Calculated densities of crystals of three elements

Calculations with VASP at the PBE level have now been completed for 11 crystals of three elements, and the table gives their densities. Mean atomic masses were taken from the formulas, not from the calculations.

```
crystal   structure  density (g/cm³)  mean atomic mass (u)
NbMoTe4       P-3m1              7.0                 116.5
WMoGe4       P4/mmm             10.2                  95.1
Ta2Si2O        R-3m             10.1                  86.8
Mg3ZnTe4      P-43m              4.1                  81.1
Ti3TaGe8       C222              7.7                  75.5
La2NbO3        R-3m              7.3                  69.8
HfSn3O8        Pmm2              7.8                  55.2
Be3Se2S        Imm2              3.7                  36.2
MgZn3O4       Pm-3m              5.9                  35.6
Mg6ZrN        F-43m              1.7                  31.4
ScB2N3       P6/mmm              3.9                  18.1
```

- The highest density in the table belongs to WMoGe4, at 10.2 g/cm³, and the lowest to Mg6ZrN, at 1.7 g/cm³.
- With some exceptions, the crystals whose mean atomic mass is higher also show a higher density.
- The trend does not hold for NbMoTe4 and HfSn3O8. Although NbMoTe4 has the higher mean atomic mass (116.5 u against 55.2 u), its density is lower: 7.0 g/cm³ against 7.8 g/cm³.
- For NbMoTe4 the atoms are heavier than for HfSn3O8, yet the density is lower. The reason is the larger volume per atom of NbMoTe4, 27.76 Å³ against 11.76 Å³, as density equals mean atomic mass over volume per atom.